The table lists the static permittivity and bulk modulus of 9 crystals of space group P3m1 that contain oxygen, which we calculate with PBE in VASP 6.6.1.

| crystal | static relative permittivity | bulk modulus (GPa) |
|---|---|---|
| BaSr2Ti2SnO9 | 367.4 | 156 |
| LuBiO3 | 49.9 | 133 |
| Ba2SrTi3O9 | 46.7 | 103 |
| LaYO3 | 24.3 | 121 |
| LiYSeO | 12.3 | 74 |
| YAlO3 | 11.8 | 75 |
| LiYSO | 11.6 | 82 |
| MgBe3O4 | 8.7 | 172 |
| MgZnO2 | 7.9 | 122 |

For these crystals, knowing the bulk modulus tells us little about the static permittivity. MgBe3O4 gives the highest bulk modulus, 172 GPa. At the other end, LiYSeO gives 74 GPa.